This table holds calculated c-axis Drude plasma energy and volume per atom for 8 crystals of two elements. The method is PBEsol, and the program is VASP. Mean atomic mass comes from the formula, not from the calculations.

| crystal | structure | c-axis Drude plasma energy (eV) | volume per atom (Å³) | mean atomic mass (u) |
|---|---|---|---|---|
| Mg5Zn | P-62m | 7.4 | 20.564 | 31 |
| CoOs5 | R32 | 6.8 | 13.341 | 168 |
| Pd2Pb3 | P-3m1 | 6.2 | 23.137 | 167 |
| TiW4 | R-3m | 5.0 | 15.580 | 157 |
| IrTe2 | CdI2 type | 4.2 | 23.836 | 149 |
| Na5Li | P-3m1 | 5.6 | 33.549 | 20 |
| Ta2Ni | I4/mcm | 4.4 | 15.209 | 140 |
| In2Pt | I4/mcm | 5.7 | 20.115 | 142 |

The c-axis Drude plasma energy is highest for Mg5Zn, at 7.4 eV, and lowest for IrTe2, at 4.2 eV. No clear link between c-axis Drude plasma energy and volume per atom appears here. With almost equal c-axis Drude plasma energies, 5.6 eV and 5.7 eV, Na5Li and In2Pt still differ clearly in volume per atom: 33.549 Å³ against 20.115 Å³.